## Calculated band gaps of crystals that contain oxygen

I calculated the band gaps of 9 crystals that contain oxygen with TASK, using GPAW 26.7.0, and collect the results in the table below. For the geometries, I used structures relaxed beforehand with a different method, PBEsol. The mean atomic mass follows from the formula and does not depend on the calculations.

```
crystal	structure	mean atomic mass (u)	band gap (eV)
Cu2O	Pn-3m	48	0.991
PbTiO3	P4mm	61	2.518
SnO2	rutile	50	2.608
SrTi2PbO6	Fm-3m	49	2.771
ZrTiPb2O6	P4mm	65	3.339
HfTiPb2O6	R3m	74	3.429
TiSnPb2O6	P4mm	68	3.475
Sr2HfTiO6	Fm-3m	50	3.523
Al2O3	R3m	20	6.434
```

In this set, the band gap is largest for Al2O3 and smallest for Cu2O, at 6.434 eV and 0.991 eV respectively. In this table I find no clear relation between the band gap and the mean atomic mass. The calculations do not indicate which of these crystals can be synthesized, and some of them are purely hypothetical.